The table lists mean nearest-neighbour distance and ionisation energy for 6 single layers that contain oxygen, calculated with PBEsol in Quantum ESPRESSO.

| crystal | mean nearest-neighbour distance (Å) | ionisation energy (eV) |
|---|---|---|
| CdMoSeO6 | 1.8054 | 8.469 |
| Ge2CO2 | 1.8357 | 7.527 |
| GeSn3O4 | 2.1095 | 5.465 |
| ZnWO4 | 1.8526 | 7.648 |
| Sb2S2O | 2.2859 | 5.319 |
| NiO2 | 1.8603 | 8.102 |

Sb2S2O has the largest mean nearest-neighbour distance (2.2859 Å), CdMoSeO6 the smallest (1.8054 Å). Crystals with a higher ionisation energy mostly have a smaller mean nearest-neighbour distance. The comparison between NiO2 and Ge2CO2 breaks the pattern. The ionisation energy is 8.102 eV for NiO2 and 7.527 eV for Ge2CO2, but the mean nearest-neighbour distance of NiO2, 1.8603 Å, is larger than the 1.8357 Å found for Ge2CO2.